**Mean nearest-neighbour distance and effective hole mass computed for crystals that contain germanium**

This table contains calculated values of the mean nearest-neighbour distance and effective hole mass for 7 crystals that contain germanium. The calculations were made with PBEsol in VASP 6.6.1.

```
crystal     structure  mean nearest-neighbour distance (Å)  hole mass (mₑ)
SiGe         wurtzite                                 2.39           0.171
Si2Ge              Cm                                 2.37           0.172
Mg3BeGe4P8         C2                                 2.32           0.303
Ge3SnS8            C2                                 2.24           0.614
Si2GeSnSe8         P2                                 2.33           1.496
TiGeO4         Pmn2_1                                 1.90           1.657
Mg2GeSn2O8       C2/m                                 1.95           6.740
```

The largest mean nearest-neighbour distance in the table is found for SiGe (2.39 Å), the smallest for TiGeO4 (1.90 Å). Where the mean nearest-neighbour distance is larger, the effective hole mass is usually smaller. An exception is Si2GeSnSe8: its mean nearest-neighbour distance is larger than that of Mg3BeGe4P8 (2.33 Å against 2.32 Å), yet its effective hole mass is larger (1.496 mₑ against 0.303 mₑ).

No statement on whether these crystals can be made is implied by the calculations. Some of them have not been made and exist only on paper.